For 10 crystals that contain selenium, the degree of spin polarisation near the Fermi level, density of states near the Fermi level and net spin moment per atom given here were obtained from PBE calculations carried out with VASP. The mean atomic mass listed in the table is not a result of the calculations but follows directly from the chemical formula.

```json
[
  {"crystal": "Mn2Bi2Se2O3", "structure": "I4/mmm", "degree of spin polarisation (%)": 3.6, "DOS within 0.2 eV of the Fermi level (states/eV per atom)": 0.33, "mean atomic mass (u)": 82, "net moment per atom (μB)": 1.0},
  {"crystal": "CoSe2", "structure": "Pnnm", "degree of spin polarisation (%)": 6.2, "DOS within 0.2 eV of the Fermi level (states/eV per atom)": 0.74, "mean atomic mass (u)": 72, "net moment per atom (μB)": 0.1},
  {"crystal": "SrCrPbBiSe6", "structure": "F-43m", "degree of spin polarisation (%)": 44.1, "DOS within 0.2 eV of the Fermi level (states/eV per atom)": 0.83, "mean atomic mass (u)": 103, "net moment per atom (μB)": 0.3},
  {"crystal": "Mn2BeSeS2", "structure": "P3m1", "degree of spin polarisation (%)": 44.8, "DOS within 0.2 eV of the Fermi level (states/eV per atom)": 0.30, "mean atomic mass (u)": 44, "net moment per atom (μB)": 1.6},
  {"crystal": "MnHgSe2", "structure": "P3m1", "degree of spin polarisation (%)": 45.0, "DOS within 0.2 eV of the Fermi level (states/eV per atom)": 0.03, "mean atomic mass (u)": 103, "net moment per atom (μB)": 1.2},
  {"crystal": "FeCu2SnSe4", "structure": "I-42m", "degree of spin polarisation (%)": 46.4, "DOS within 0.2 eV of the Fermi level (states/eV per atom)": 0.41, "mean atomic mass (u)": 77, "net moment per atom (μB)": 0.5},
  {"crystal": "KFeSe2", "structure": "C2/c", "degree of spin polarisation (%)": 51.3, "DOS within 0.2 eV of the Fermi level (states/eV per atom)": 0.44, "mean atomic mass (u)": 63, "net moment per atom (μB)": 0.7},
  {"crystal": "FeCuSeO", "structure": "P3m1", "degree of spin polarisation (%)": 52.0, "DOS within 0.2 eV of the Fermi level (states/eV per atom)": 0.66, "mean atomic mass (u)": 54, "net moment per atom (μB)": 1.1},
  {"crystal": "CrCuSe2", "structure": "R-3m", "degree of spin polarisation (%)": 71.8, "DOS within 0.2 eV of the Fermi level (states/eV per atom)": 0.24, "mean atomic mass (u)": 68, "net moment per atom (μB)": 0.8},
  {"crystal": "Cr3Se4", "structure": "C2/m", "degree of spin polarisation (%)": 78.4, "DOS within 0.2 eV of the Fermi level (states/eV per atom)": 0.33, "mean atomic mass (u)": 67, "net moment per atom (μB)": 1.4}
]
```

In general, a higher density of states near the Fermi level goes along with a smaller net spin moment per atom in this set. This is not without exceptions. Cr3Se4, whose density of states near the Fermi level of 0.33 states/eV per atom is higher than that of CrCuSe2 (0.24 states/eV per atom), has a net spin moment per atom of 1.4 μB, which is larger than the 0.8 μB of CrCuSe2. Among the entries, Mn2BeSeS2 has the largest net spin moment per atom at 1.6 μB, while CoSe2 has the smallest, at 0.1 μB. Taken separately, the 3 crystals that contain manganese average 1.3 μB in net spin moment per atom, and the rest average 0.7 μB.